### Calculated elastic constant C33, elastic constant C44 and c-axis lattice thermal conductivity at 300 K of crystals of space group R3m

The following values of elastic constant C33, elastic constant C44 and c-axis lattice thermal conductivity at 300 K for 16 crystals of space group R3m are calculated, not measured. The calculations used PET-MAD-S 1.6 as implemented in UPET 0.3.1.

```
crystal,C33 (GPa),C44 (GPa),c-axis lattice thermal conductivity at 300 K (W/(m K))
GeTe,32,32,2.78
Zn5Cd2Te7,87,17,4.25
Zn5Cd2Se7,110,20,4.51
Zn5Cd2S7,133,21,5.87
In5SbAsP3,108,23,7.81
AlInBi2,77,19,9.59
GaIn6Sb7,84,19,10.54
CuGeAsTe,111,25,11.24
Al2GaIn2P5,147,34,17.26
Al7Sb2As4P,131,33,17.83
AlGa4As2P3,151,40,18.56
Ga7Sb6As,106,28,20.08
AlInAs2,120,28,20.18
Ge2SnN4,458,118,25.76
InSiP,153,32,26.13
B5SbAsP3,372,115,53.30
```

The c-axis lattice thermal conductivity at 300 K is highest for B5SbAsP3, at 53.30 W/(m K), and lowest for GeTe, at 2.78 W/(m K). On the whole, the elastic constant C33 tends to be higher where the c-axis lattice thermal conductivity at 300 K is higher. Compare Ga7Sb6As and Zn5Cd2S7: the c-axis lattice thermal conductivity at 300 K is higher for Ga7Sb6As (20.08 W/(m K) as opposed to 5.87 W/(m K)), yet the elastic constant C33 of Ga7Sb6As is lower, at 106 GPa against 133 GPa. Another exception is GaIn6Sb7, whose c-axis lattice thermal conductivity at 300 K of 10.54 W/(m K) is higher than the 4.51 W/(m K) of Zn5Cd2Se7, while its elastic constant C33 of 84 GPa is nonetheless lower than that of Zn5Cd2Se7, which is 110 GPa. Among the 3 crystals that contain cadmium, the c-axis lattice thermal conductivity at 300 K averages 4.88 W/(m K). Among the remaining crystals it averages 18.54 W/(m K).